## Computed distance to the site's neighbours and density of states near the Fermi level of point defects in crystals that contain phosphorus

For each of 12 point defects in crystals that contain phosphorus, the distance to the site's neighbours and density of states near the Fermi level were calculated with r2SCAN in VASP and entered in the table below.

```
crystal   crystal structure                      defect  mean distance to neighbours (Å)  DOS within 0.4 eV of the Fermi level (states/eV per atom)
Ti2PTe2                   –              14.3% B, sheet                             2.35                                                       0.41
InBP2                   R3m  Pb-doped, cell of 28 atoms                             2.59                                                       0.13
CaCuP              P6_3/mmc  Ge-doped, cell of 24 atoms                             2.37                                                       0.13
Ga2SbP                  R3m                      25% Cd                             2.73                                                       0.17
Ru4AsP                 P4mm  Zn-doped, cell of 24 atoms                             2.62                                                       0.92
LaRu4P12               Im-3  Ni-doped, cell of 34 atoms                             2.34                                                       0.13
In3AsP2              I4/mmm  Zn-doped, cell of 30 atoms                             2.72                                                       0.45
HfRuP                 P-62m   B-doped, cell of 27 atoms                             2.53                                                       0.42
BaIr2P2              I4/mmm                      10% As                             2.50                                                       0.44
Nb4AsP3                  C2                     16.7% O                             2.50                                                       0.33
Li2AgP             P6_3/mmc                      25% Cd                             2.92                                                       0.19
MoP2                 Cmc2_1                    8.33% Ag                             2.61                                                       0.21
```

As far as this table goes, the density of states near the Fermi level does not follow the distance to the site's neighbours in any clear way. With nearly equal distance to the site's neighbours, 2.62 Å for Zn-doped Ru4AsP and 2.61 Å for MoP2 with 8.33% Ag, the two crystals differ clearly in density of states near the Fermi level: 0.92 states/eV per atom against 0.21 states/eV per atom. A mean density of states near the Fermi level of 0.57 states/eV per atom is found for the 3 crystals that contain arsenic, and of 0.25 states/eV per atom for the rest.